For 10 crystals that contain niobium, the table gives Sommerfeld coefficient, maximum instantaneous d-shell moment and quasiparticle mass enhancement as calculated with PBEsol+DMFT in w2dynamics 1.1.5 on the bands of Quantum ESPRESSO 7.5. The crystal structures come from an earlier relaxation with PBEsol. The DMFT results are for the paramagnetic state at 600 K. The mean atomic mass follows directly from each formula.

```
crystal       structure  Sommerfeld coefficient γ (mJ/(K²·mol of atoms))  mean atomic mass (u)  max. instantaneous moment of a d shell (μB)  mass enhancement
ZrTiNbN3           Imm2                                            0.977                 45.67                                         1.60               1.1
HfNb3CN3          Pm-3m                                            1.263                 63.91                                         1.62               1.1
Nb2Se5             C2/m                                            0.536                 82.95                                         1.68               1.0
Zr2HfNbS8          C222                                            1.158                 59.19                                         1.68               1.1
Nb3Ge             Pm-3n                                            4.503                 87.84                                         1.72               1.1
NbV3C4            Pm-3m                                            1.513                 36.72                                         1.74               1.2
Ti2NbCo4Ag         P2/m                                            4.074                 66.53                                         1.75               1.5
Nb3Co4Ag           R-3m                                            5.071                 77.79                                         1.75               1.7
NbCo2       cubic Laves                                            4.350                 70.26                                         1.75               1.4
TaNb3Fe12         Im-3m                                            8.950                 70.61                                         1.90               2.1
```

- The maximum instantaneous d-shell moment mostly rises with the Sommerfeld coefficient: a larger Sommerfeld coefficient tends to mean a larger maximum instantaneous d-shell moment.
- Against this tendency, Nb3Ge has a larger Sommerfeld coefficient than Ti2NbCo4Ag (4.503 mJ/(K²·mol of atoms) against 4.074 mJ/(K²·mol of atoms)) and yet a smaller maximum instantaneous d-shell moment (1.72 μB against 1.75 μB).
- The largest Sommerfeld coefficient in the table belongs to TaNb3Fe12, 8.950 mJ/(K²·mol of atoms), the smallest to Nb2Se5, 0.536 mJ/(K²·mol of atoms).